Calculated values of distance to the site's neighbours, substitution energy and change in volume per atom for 13 bismuth-doped crystals follow. Method: PBEsol. Program: VASP.

<table>
<tr><th>crystal</th><th>crystal structure</th><th>defect</th><th>mean distance to neighbours (Å)</th><th>substitution energy (eV)</th><th>change in volume (%)</th></tr>
<tr><td>Co2CuS4</td><td>spinel</td><td>Bi-doped, cell of 28 atoms</td><td>2.55</td><td>1.9</td><td>6.28</td></tr>
<tr><td>TiO2</td><td>P4_2/mnm</td><td>Bi-doped, cell of 24 atoms</td><td>2.18</td><td>7.1</td><td>5.63</td></tr>
<tr><td>WMoN2</td><td>Pmm2</td><td>Bi-doped, cell of 32 atoms</td><td>2.41</td><td>4.0</td><td>4.34</td></tr>
<tr><td>TaNb2CN2</td><td>P3m1</td><td>Bi-doped, cell of 24 atoms</td><td>2.43</td><td>6.8</td><td>3.66</td></tr>
<tr><td>GeSn3O8</td><td>Immm</td><td>Bi-doped, cell of 24 atoms</td><td>2.17</td><td>2.8</td><td>3.28</td></tr>
<tr><td>Zr3SiO8</td><td>Cmmm</td><td>Bi-doped, cell of 24 atoms</td><td>2.23</td><td>7.5</td><td>2.28</td></tr>
<tr><td>Cs4Au7Sn2</td><td>R-3m</td><td>Bi-doped, cell of 26 atoms</td><td>2.82</td><td>0.4</td><td>1.89</td></tr>
<tr><td>Si2GeSnO8</td><td>Pm</td><td>Bi-doped, cell of 48 atoms</td><td>2.15</td><td>3.9</td><td>1.79</td></tr>
<tr><td>AlB2Sb2As</td><td>P3m1</td><td>Bi-doped, cell of 24 atoms</td><td>2.37</td><td>0.8</td><td>1.00</td></tr>
<tr><td>PdSb</td><td>NiAs type</td><td>Bi-doped, cell of 32 atoms</td><td>2.84</td><td>0.3</td><td>0.60</td></tr>
<tr><td>AlAgTe2</td><td>R-3m</td><td>Bi-doped, cell of 28 atoms</td><td>2.93</td><td>1.1</td><td>0.41</td></tr>
<tr><td>K2Sn2O3</td><td>I2_13</td><td>Bi-doped, cell of 28 atoms</td><td>2.17</td><td>1.8</td><td>-0.16</td></tr>
<tr><td>Al2CdSnO6</td><td>P-3m1</td><td>Bi-doped, cell of 40 atoms</td><td>2.32</td><td>-1.0</td><td>-1.24</td></tr>
</table>

Bi-doped Al2CdSnO6 sits at the bottom in substitution energy with -1.0 eV. Bi-doped Zr3SiO8 sits at the top with 7.5 eV. In most cases, the change in volume per atom is larger where the substitution energy is higher.

One case against the trend: for Bi-doped Zr3SiO8 the substitution energy is 7.5 eV and the change in volume per atom is 2.28 %, for Bi-doped Co2CuS4 the substitution energy is 1.9 eV and the change in volume per atom is 6.28 %. The higher substitution energy here comes with the smaller change in volume per atom. Likewise, Bi-doped K2Sn2O3 has a higher substitution energy than Bi-doped Cs4Au7Sn2 (1.8 eV, 0.4 eV), and still its change in volume per atom of -0.16 % is smaller than the 1.89 % found for Bi-doped Cs4Au7Sn2. Conventions: neutral defects, energies relative to the pure elements for exchanged atoms.